The table below lists the electron–phonon coupling constant, basal-plane phonon-limited resistivity at 300 K, formation energy and c-axis product of resistivity and mean free path of 12 crystals of space group P3m1 that contain silver. All values were calculated with PBEsol in the unnamed code.

```
crystal   electron–phonon coupling λ  basal-plane phonon-limited resistivity at 300 K (μΩ cm)  formation energy (eV/atom)  c-axis product of resistivity and mean free path (×10⁻¹⁶ Ω m²)
CuAgIrRu                       0.401                                                    12.00                        0.18                                                          13.709
AlCuAg2                        0.289                                                     6.58                       -0.02                                                          12.261
In3NiAg                        0.243                                                     9.46                       -0.08                                                          20.739
AgIrRuMo                       0.496                                                    12.19                        0.17                                                          14.684
Al3NiAg                        0.166                                                     5.71                       -0.33                                                          19.219
TiCuAg                         1.158                                                    36.13                        0.10                                                          12.424
Al3CuAg                        0.364                                                    11.20                       -0.07                                                          13.472
Cu3AgPt2                       0.145                                                     3.04                       -0.06                                                          13.597
InAgAuSb                       0.435                                                    11.34                       -0.09                                                          16.380
CuAgRhIr                       0.296                                                    11.73                        0.16                                                          10.440
AgPt2Ru                        0.576                                                    21.52                        0.17                                                          11.256
AgRh2Ru                        0.478                                                    16.04                        0.21                                                           9.960
```

When we compare electron–phonon coupling constant and basal-plane phonon-limited resistivity at 300 K, we find that the two tend to rise together: a larger electron–phonon coupling constant mostly goes with a higher basal-plane phonon-limited resistivity at 300 K. The tendency does not hold for every pair. Compare AlCuAg2 and In3NiAg: AlCuAg2 has the larger electron–phonon coupling constant (0.289 against 0.243), while its basal-plane phonon-limited resistivity at 300 K is lower (6.58 μΩ cm against 9.46 μΩ cm).